### Results for point defects in crystals that contain germanium: maximum shift of a host atom and outward shift of the neighbours

This page collects calculated maximum shift of a host atom and outward shift of the neighbours for 13 point defects in crystals that contain germanium. The calculations used GFN1-xTB as implemented in tblite 0.8.0.

| crystal | crystal structure | defect | max. shift of a host atom (Å) | mean outward shift of neighbours (Å) |
|---|---|---|---|---|
| Si3Ge2SnC2 | P3m1 | C vacancy (next to 3 Si and 1 Sn), cell of 31 atoms | 0.792 | -0.105 |
| Si2GeSn | P-4m2 | Sn-on-Si antisite, +2.4% biaxial strain in the (001) plane, cell of 32 atoms | 0.534 | 0.209 |
| Ge5Sn3 | P-43m | Sn vacancy, cell of 31 atoms | 0.357 | -0.339 |
| Si3Ge4Sn3 | R3m | Sn-on-Si antisite (next to 4 Sn), cell of 30 atoms | 0.225 | 0.182 |
| Si2Ge3Sn | P3m1 | Si-on-Sn antisite (site 1 of 2), cell of 36 atoms | 0.224 | -0.182 |
| Si2Ge5Sn | P3m1 | Ge vacancy (site 4 of 5), cell of 31 atoms | 0.198 | -0.131 |
| Si3Ge2Sn | Imm2 | Si-on-Sn antisite, cell of 30 atoms | 0.193 | -0.189 |
| SiGe2Sn | P3m1 | Ge-on-Sn antisite (next to 1 Ge and 3 Si), cell of 32 atoms | 0.165 | -0.146 |
| Si2Ge9Sn | P3m1 | Sn-on-Ge antisite (site 5 of 9), cell of 36 atoms | 0.163 | 0.153 |
| GeSn3 | P-4m2 | Sn-on-Ge antisite, −1.6% biaxial strain in the (001) plane, cell of 32 atoms | 0.161 | 0.159 |
| Ge7Sn | R3m | Sn-on-Ge antisite (site 6 of 7), cell of 32 atoms | 0.155 | 0.128 |
| Si4GeC5 | I-4m2 | Si-on-Ge antisite, cell of 50 atoms | 0.075 | -0.075 |
| Si3Ge4Sn | Cm | Si-on-Ge antisite (site 6 of 8), cell of 32 atoms | 0.048 | -0.046 |

Of all entries, the Sn-on-Si antisite in Si2GeSn reaches the largest outward shift of the neighbours with 0.209 Å, while the Sn vacancy in Ge5Sn3 stays at -0.339 Å, the smallest value listed. Knowing the outward shift of the neighbours of a crystal in this table says little about its maximum shift of a host atom.